Listed here are 9 crystals of space group I4/mmm together with their density and volume per atom, which were obtained from PBE calculations in VASP. Mean atomic masses were obtained from the formulas and are not outputs of the calculations. PBE usually gives volumes slightly larger than measured ones, and therefore densities that are slightly too low.

\begin{tabular}{lrrr}
\hline
crystal & density (g/cm³) & mean atomic mass (u) & volume per atom (Å³) \\
\hline
Be4Os & 8.09 & 45 & 9.29 \\
AlAs4 & 4.42 & 65 & 24.52 \\
In2GeO2 & 6.24 & 67 & 17.79 \\
HfF2 & 9.52 & 72 & 12.59 \\
Cd3O2 & 7.34 & 74 & 16.71 \\
Ga2Te2S & 5.59 & 85 & 25.36 \\
Zr2Br & 6.34 & 87 & 22.92 \\
MgTl2O2 & 5.17 & 93 & 29.90 \\
Au2Mo & 15.83 & 163 & 17.13 \\
\hline
\end{tabular}

Moving to entries with a higher density, one usually finds that the volume per atom is smaller. This does not hold for Au2Mo compared with Be4Os. With a higher density, 15.83 g/cm³ versus 8.09 g/cm³, Au2Mo nonetheless has a larger volume per atom, 17.13 Å³ versus 9.29 Å³. Because density equals the mean atomic mass divided by the volume per atom, Au2Mo can be denser than Be4Os while having the larger volume per atom. Its atoms weigh 163 u on average against 45 u, and this accounts for the difference.